# Crystals of space group P1 and their shear modulus, density and volume per atom

I ran MACE-MPA-0 calculations in MACE for 15 crystals of space group P1. The table gives their shear modulus, density and volume per atom.

| crystal | shear modulus (GPa) | density (g/cm³) | volume per atom (Å³) |
|---|---|---|---|
| ZnBe10CdO12 | 90.18 | 3.9 | 8.18 |
| Li2TiCoO4 | 59.28 | 4.1 | 9.27 |
| Zn3CdSi2Ge2O12 | 109.19 | 6.2 | 9.42 |
| SiGe3N4O2 | 61.91 | 4.0 | 13.71 |
| Ta5NbCN2 | 108.66 | 13.9 | 13.77 |
| La2B4BrClO8 | 30.84 | 4.1 | 14.29 |
| MgZnCd2O4 | 29.04 | 5.4 | 14.45 |
| LaYSiGeO7 | 39.01 | 4.5 | 14.63 |
| TiGe3N4O2 | 37.92 | 4.0 | 14.71 |
| AlInSO2 | 35.07 | 4.1 | 16.64 |
| Ru3OsGeSn3 | 74.47 | 11.5 | 16.68 |
| ZrTi2Si3O12 | 11.24 | 2.6 | 16.75 |
| SiGeSO3 | 23.92 | 2.9 | 17.55 |
| Al6GaInB4As12 | 32.04 | 4.3 | 20.77 |
| GaIn5As4N2 | 26.48 | 5.8 | 23.11 |

Crystals with a larger volume per atom mostly have a lower shear modulus. It is a tendency, not a strict rule. Compare Ru3OsGeSn3 with La2B4BrClO8. Ru3OsGeSn3 has the larger volume per atom of the two, 16.68 Å³ against 14.29 Å³. Its shear modulus is still higher, 74.47 GPa against 30.84 GPa. With 9.27 Å³ and 9.42 Å³, Li2TiCoO4 and Zn3CdSi2Ge2O12 are close in volume per atom. In shear modulus they are not, at 59.28 GPa against 109.19 GPa. Zn3CdSi2Ge2O12 has the highest shear modulus in the table, at 109.19 GPa. ZrTi2Si3O12 has the lowest, at 11.24 GPa.